# Ionisation energy, electron affinity, minimum direct gap and surface energy of films with (001) faces

For 10 films with (001) faces, the table gives ionisation energy, electron affinity, minimum direct gap and surface energy. The values come from PBE calculations that I run in GPAW 26.7.0.

```
crystal       crystal structure    film  ionisation energy (eV)  electron affinity (eV)  minimum direct gap (eV)  surface energy (J/m²)
NaCl(001)             rock salt  11.2 Å                    6.75                     1.8                      5.0                    0.1
MgF2(001)                  Pa-3  10.0 Å                    8.22                     2.8                      5.4                    0.7
CsAlBr4(001)               Pnma  15.4 Å                    7.01                     2.9                      4.2                    0.0
ZnBi(001)                  Pbca   4.2 Å                    4.10                     3.4                      0.9                    0.2
ZrSiO4(001)              I4_1/a   8.0 Å                    7.37                     3.4                      4.1                    0.8
AlBiO3(001)                C2/m  13.5 Å                    5.07                     3.4                      1.7                    0.4
MgTi2O5(001)               Cmcm  15.2 Å                    6.11                     3.9                      2.6                    1.1
WSBr(001)                 F-43m   5.0 Å                    4.40                     4.2                      0.3                    0.3
ZnP2(001)                P2_1/c   3.7 Å                    5.36                     4.5                      0.9                    0.5
SnS2(001)                 Fd-3m  13.2 Å                    5.99                     5.2                      0.8                    0.3
```

As a rule, though not a strict one, a crystal with a larger electron affinity has a smaller minimum direct gap. Against this tendency, MgTi2O5(001) has a larger electron affinity than ZnBi(001) (3.9 eV against 3.4 eV) and yet a larger minimum direct gap (2.6 eV against 0.9 eV). WSBr(001) has the smallest minimum direct gap, 0.3 eV, and MgF2(001) the largest, 5.4 eV.